### Calculated maximum shift of a host atom, outward shift of the neighbours and maximum atomic spin moment of magnesium vacancies

Listed below are 8 magnesium vacancies, each with its maximum shift of a host atom, outward shift of the neighbours and maximum atomic spin moment as calculated with PBE in VASP 6.6.1.

```
crystal     crystal structure                                                                  defect  max. shift of a host atom (Å)  mean outward shift of neighbours (Å)  max. spin moment of an atom (μB)
Mg2Zn2CdO5                R3m                              Mg vacancy (site 1 of 2), cell of 29 atoms                            0.4                                  0.28                             0.355
Mg2SiSnN4                 I-4                              Mg vacancy (site 2 of 2), cell of 31 atoms                            0.2                                  0.20                             0.330
MgF2                 P4_2/mnm   Mg vacancy, +1.5% biaxial strain in the (001) plane, cell of 23 atoms                            0.2                                  0.18                             0.350
Mg4ZnO5                  R-3m                              Mg vacancy (site 2 of 2), cell of 39 atoms                            0.2                                  0.13                             0.243
ScAlMgO4                  R3m  Mg vacancy, +0.5% biaxial strain in the (0001) plane, cell of 27 atoms                            0.2                                  0.15                             0.338
MgZn4O5                  R-3m                                            Mg vacancy, cell of 39 atoms                            0.2                                  0.15                             0.125
MgCdS2                   P3m1                                            Mg vacancy, cell of 35 atoms                            0.1                                  0.08                             0.207
MgTe                 wurtzite                                            Mg vacancy, cell of 35 atoms                            0.1                                 -0.06                             0.201
```

Across the table, the maximum atomic spin moment is largest for the Mg vacancy in Mg2Zn2CdO5 (0.355 μB) and smallest for the Mg vacancy in MgZn4O5 (0.125 μB). Where the outward shift of the neighbours is larger, the maximum atomic spin moment is usually larger too. An exception appears with the Mg vacancy in MgZn4O5 and the Mg vacancy in MgCdS2. Although the Mg vacancy in MgZn4O5 has the larger outward shift of the neighbours (0.15 Å against 0.08 Å), its maximum atomic spin moment of 0.125 μB is smaller than the 0.207 μB of the Mg vacancy in MgCdS2.